Crystals that contain cobalt: net spin moments per atom

The net spin moments per atom given here for 15 crystals that contain cobalt were obtained by calculation, using PBE as implemented in VASP 6.6.1. The geometries were not relaxed with the method used for the values here, but with PBEsol. The column with the mean atomic mass is derived from the formula of each crystal rather than calculated.

```
crystal,mean atomic mass (u),net moment per atom (μB)
CoF2 (rutile),32,0.00
MnCoB2 (Pmc2_1),34,0.49
K2CoAgF6 (Fm-3m),36,0.28
MnCoB (Fmmm),42,0.70
FeCo7 (P-6m2),59,1.67
CoCu (Fd-3m),61,0.80
CoCu (R-3m),61,0.79
Mn2Co4WMoP4 (Pm),62,0.53
NbAl2Co8W (P3m1),67,0.24
Co7Cu2Ag3 (P3m1),72,0.97
CoNiRu (P3m1),73,0.00
TiTa3Co8 (P-4m2),89,0.23
In3Co4Au (P-6m2),97,0.85
CoAg4 (I4/m),98,0.00
Mg4CoNiIr10B4 (P4/m),109,0.14
```

Co7Cu2Ag3 and CoNiRu are a useful pair to compare. Their mean atomic mass is nearly equal, 72 u and 73 u, while the net spin moment per atom differs clearly, 0.97 μB and 0.00 μB. In this table, the mean atomic mass and the net spin moment per atom show no clear relation to each other. The mean net spin moment per atom is 0.85 μB for the 3 crystals that contain copper and 0.43 μB for all the others.